For 6 crystals of space group Aem2, the table gives band gaps. The values come from rev-vdW-DF2 calculations run in Quantum ESPRESSO. The mean atomic mass follows directly from each formula and is not a result of the calculations.

\begin{tabular}{lrr}
\hline
crystal & band gap (eV) & mean atomic mass (u) \\
\hline
InBN2 & 0.926 & 38.41 \\
AlBN2 & 2.256 & 16.45 \\
As5P & 0.000 & 67.60 \\
GaBP2 & 0.000 & 35.62 \\
GaBN2 & 2.570 & 27.14 \\
CdSnO2 & 0.000 & 65.78 \\
\hline
\end{tabular}

On the whole, band gap runs against mean atomic mass: where the mean atomic mass is higher, the band gap tends to be smaller. InBN2 and GaBP2 go against this: InBN2 has the higher mean atomic mass of the two (38.41 u against 35.62 u), yet its band gap is larger, 0.926 eV against 0.000 eV. The mean band gap is 1.917 eV among the 3 crystals that contain nitrogen and 0.000 eV among the others. The series AlBN2 2.256 eV, GaBN2 2.570 eV, InBN2 0.926 eV replaces one element by the next one down its group. The band gap goes up at some steps and down at others.